**Computed maximum shift of a host atom and maximum gap near the Fermi level of point defects in crystals that contain zinc**

Let's start with the table. It holds the maximum shift of a host atom and maximum gap near the Fermi level of 7 point defects in crystals that contain zinc, all computed with PBEsol in GPAW.

| crystal | crystal structure | defect | max. shift of a host atom (Å) | max. gap near the Fermi level (eV) |
|---|---|---|---|---|
| ZnS | P6_3mc | S vacancy (site 3 of 3), cell of 35 atoms | 0.534 | 2.0 |
| Zn3SeS2 | I-4m2 | S interstitial, −1.5% biaxial strain in the (001) plane, cell of 31 atoms | 1.034 | 1.7 |
| MgZn2TeSe2 | Cmc2_1 | H interstitial, cell of 25 atoms | 0.832 | 1.6 |
| Zn2CdHgS4 | P3m1 | Hg vacancy, cell of 31 atoms | 0.258 | 1.1 |
| Zn2GaCuS4 | I-42m | Ga-on-Cu antisite, cell of 32 atoms | 0.324 | 0.5 |
| Zn6TeSeS4 | P3m1 | S vacancy (site 1 of 4), cell of 35 atoms | 0.548 | 0.3 |
| Zn6Te3SeS2 | P3m1 | Te vacancy (site 3 of 3), cell of 35 atoms | 0.694 | 0.2 |

Knowing the maximum shift of a host atom of a crystal here doesn't let you guess its maximum gap near the Fermi level. There is no clear pattern between them. A quick split helps here: the 3 crystals that contain tellurium come to 0.7 eV in mean maximum gap near the Fermi level, the others to 1.3 eV.